**Calculated formation energy, density of states near the Fermi level and volume per atom of crystals of three elements**

Calculations with rev-vdW-DF2 in VASP gave the formation energy, density of states near the Fermi level and volume per atom listed here for 15 crystals of three elements.

| crystal | formation energy (eV/atom) | DOS within 0.2 eV of the Fermi level (states/eV per atom) | volume per atom (Å³) |
|---|---|---|---|
| TiBiO3 (P4mm) | −2.2179 | 0.469 | 12.92 |
| PdPtS4 (P2/m) | −0.4063 | 0.218 | 17.56 |
| Ge2Bi2O5 (P-3m1) | −0.9735 | 0.084 | 15.44 |
| Mn2Ge2O5 (P-3m1) | −1.3302 | 0.464 | 11.73 |
| In4GeC2 (R3m) | 0.8041 | 0.317 | 20.83 |
| ZnGeSb2 (P-4m2) | 0.1474 | 0.436 | 24.94 |
| MnPtBi (P4_2/mmc) | 0.0990 | 0.521 | 22.03 |
| PtTeSe (P6_3mc) | −0.0534 | 0.558 | 23.13 |
| VP2S6 (R3) | −0.4814 | 0.539 | 20.70 |
| MnPtGe (P4_2/mmc) | −0.1372 | 0.517 | 17.57 |
| Al5Ni4Pt (P4/mmm) | −0.7192 | 0.410 | 12.46 |
| Re2WS6 (P-6m2) | −0.5665 | 0.719 | 18.00 |
| PdPtSe4 (P2/m) | −0.3390 | 0.362 | 20.23 |
| ZnGeSe (P3m1) | −0.0759 | 0.336 | 20.03 |
| Ga3Sb2N (Immm) | 0.0686 | 0.291 | 20.06 |

Across the table, the formation energy tends to be higher in crystals whose volume per atom is larger. VP2S6 departs from this pattern relative to MnPtGe. Its volume per atom is larger, 20.70 Å³ against 17.57 Å³, while its formation energy is lower, −0.4814 eV/atom against −0.1372 eV/atom. Another case runs against the trend: PtTeSe has a larger volume per atom than In4GeC2 (23.13 Å³ and 20.83 Å³), but the formation energy of PtTeSe is lower, with −0.0534 eV/atom against 0.8041 eV/atom. Although their volumes per atom are close (20.83 Å³ for In4GeC2, 20.70 Å³ for VP2S6), the formation energy of In4GeC2 is 0.8041 eV/atom and that of VP2S6 is −0.4814 eV/atom. ZnGeSb2 has the largest volume per atom, 24.94 Å³, while Mn2Ge2O5 has the smallest, 11.73 Å³.